This table covers 10 crystals of space group P-4m2. For each, it gives the longitudinal speed of sound, mean nearest-neighbour distance and Poisson's ratio, calculated with PBEsol in GPAW 26.7.0.

```
crystal  longitudinal speed of sound (km/s)  mean nearest-neighbour distance (Å)  Poisson's ratio
MgCdSe2                                 3.9                                2.585             0.36
AgGaS2                                  4.7                                2.362             0.36
Si3Sn                                   6.2                                2.434             0.24
HfSiC2                                  5.5                                1.994             0.40
Mg2SeS                                  5.2                                2.487             0.36
AlBP2                                   9.0                                2.112             0.24
Hg2SeS                                  3.1                                2.587             0.38
ZnHgS2                                  4.0                                2.388             0.35
Ge3C                                    5.7                                2.191             0.25
AlInBi2                                 3.1                                2.796             0.31
```

Longitudinal speed of sound and mean nearest-neighbour distance mostly run in opposite directions. A higher longitudinal speed of sound usually comes with a smaller mean nearest-neighbour distance. An exception is Si3Sn. Its longitudinal speed of sound of 6.2 km/s is higher than the 4.7 km/s of AgGaS2. Its mean nearest-neighbour distance of 2.434 Å is larger than the 2.362 Å of AgGaS2. The mean nearest-neighbour distance ranges from 1.994 Å for HfSiC2 to 2.796 Å for AlInBi2.